Below you will find 10 point defects in crystals that contain nitrogen. Their maximum atomic spin moment and maximum gap near the Fermi level were computed with r2SCAN+rVV10 in VASP. Structure relaxation was done beforehand, using PBE.

| crystal | crystal structure | defect | max. spin moment of an atom (μB) | max. gap near the Fermi level (eV) |
|---|---|---|---|---|
| AlIn3N4 | Pm | In vacancy (site 2 of 3), cell of 31 atoms | 0.52 | 0.3 |
| SiGe5N8 | I-4 | 10% Bi | 0.14 | 0.4 |
| YScInN3 | P-3m1 | 5.56% C | 0.24 | 0.5 |
| Sr2NCl | R-3m | In-doped, cell of 28 atoms | 0.22 | 0.7 |
| Ge3N4 | P31c | N interstitial, cell of 29 atoms | 0.36 | 1.2 |
| TaNO | P2_1/c | Mo-doped, cell of 24 atoms | 0.78 | 1.2 |
| Hf3Ge3N8 | R3 | C-doped, cell of 28 atoms | 0.44 | 1.4 |
| Si2GeN4 | Cc | Bi-doped, cell of 28 atoms | 0.19 | 1.5 |
| ScInN2 | R-3m | In vacancy, +2% biaxial strain in the (0001) plane, cell of 27 atoms | 0.26 | 2.1 |
| Si3N4 | P31c | Ga-doped, cell of 28 atoms | 0.20 | 4.7 |

Sorting by maximum atomic spin moment does not bring any clear order into maximum gap near the Fermi level for this set.